### Calculated density, volume per atom and density of states near the Fermi level for crystals that contain vanadium

Below are the density, volume per atom and density of states near the Fermi level of 7 crystals that contain vanadium, all computed with MS-B86bl using VASP.

| crystal | structure | density (g/cm³) | volume per atom (Å³) | DOS within 0.2 eV of the Fermi level (states/eV per atom) |
|---|---|---|---|---|
| VW | Fd-3m | 13.4 | 14.55 | 0.91 |
| HfTaVC3 | Imm2 | 11.4 | 10.86 | 0.38 |
| VRu3 | Cu3Au type | 10.9 | 13.45 | 1.13 |
| VCo3 | Cu3Au type | 9.0 | 10.53 | 0.59 |
| VMn3 | Cu3Au type | 8.0 | 11.19 | 1.37 |
| VCo | CsCl type | 7.6 | 12.07 | 0.59 |
| V2O3 | R-3c | 4.8 | 10.29 | 0.35 |

A larger volume per atom tends to go with a higher density of states near the Fermi level. One exception is VW compared with VMn3: a larger volume per atom (14.55 Å³ against 11.19 Å³), but a lower density of states near the Fermi level (0.91 states/eV per atom against 1.37 states/eV per atom). VW has the largest volume per atom in the table, 14.55 Å³, and V2O3 the smallest volume per atom, 10.29 Å³.